The table below lists the outward shift of the neighbours, maximum shift of a host atom, density of states near the Fermi level and defect formation energy of 8 point defects in crystals that contain germanium, all calculated with PBEsol in the unnamed plane-wave code.

\begin{tabular}{lrrrrrr}
\hline
crystal & crystal structure & defect & mean outward shift of neighbours (Å) & max. shift of a host atom (Å) & DOS within 0.4 eV of the Fermi level (states/eV per atom) & defect formation energy (eV) \\
\hline
LaTiGe2 & Cmcm & Ge vacancy (5-fold site), cell of 31 atoms & -0.1 & 0.23 & 0.8 & 3.176 \\
Ti6Ni16Ge7 & Fm-3m & Ge vacancy (site 2 of 2), cell of 28 atoms & -0.1 & 0.12 & 0.7 & 2.555 \\
RhGe & Pnma & Ge vacancy, cell of 31 atoms & 0.0 & 0.11 & 0.5 & 3.227 \\
ZrPtGe2 & Pmn2\_1 & Pt-on-Ge antisite (9-fold site), cell of 32 atoms & 0.0 & 0.26 & 0.4 & -0.129 \\
LaRhGe3 & Fmm2 & Ge-on-Rh antisite, +1.2\% biaxial strain in the (110) plane, cell of 25 atoms & 0.1 & 0.15 & 0.4 & 2.914 \\
Ge2Sn3C & P3m1 & Sn vacancy (next to 1 C), cell of 23 atoms & -0.1 & 0.74 & 0.3 & 1.802 \\
Pt8Si3Ge & P2/m & Pt vacancy (next to 1 Ge, 6 Pt and 3 Si), cell of 23 atoms & -0.1 & 0.24 & 0.3 & 1.692 \\
Si5Ge3C2 & Cm & C vacancy (site 1 of 2), cell of 29 atoms & -0.1 & 0.78 & 0.2 & 0.784 \\
\hline
\end{tabular}

Going up in defect formation energy, the maximum shift of a host atom mostly goes down: a higher defect formation energy tends to come with a smaller maximum shift of a host atom. A case that breaks the pattern is the Ge vacancy in LaTiGe2. Its defect formation energy is higher than that of the Ge vacancy in Ti6Ni16Ge7 (3.176 eV vs. 2.555 eV), and still its maximum shift of a host atom is larger, 0.23 Å against 0.12 Å for the Ge vacancy in Ti6Ni16Ge7. The defect formation energy ranges from -0.129 eV for the Pt-on-Ge antisite in ZrPtGe2 up to 3.227 eV for the Ge vacancy in RhGe.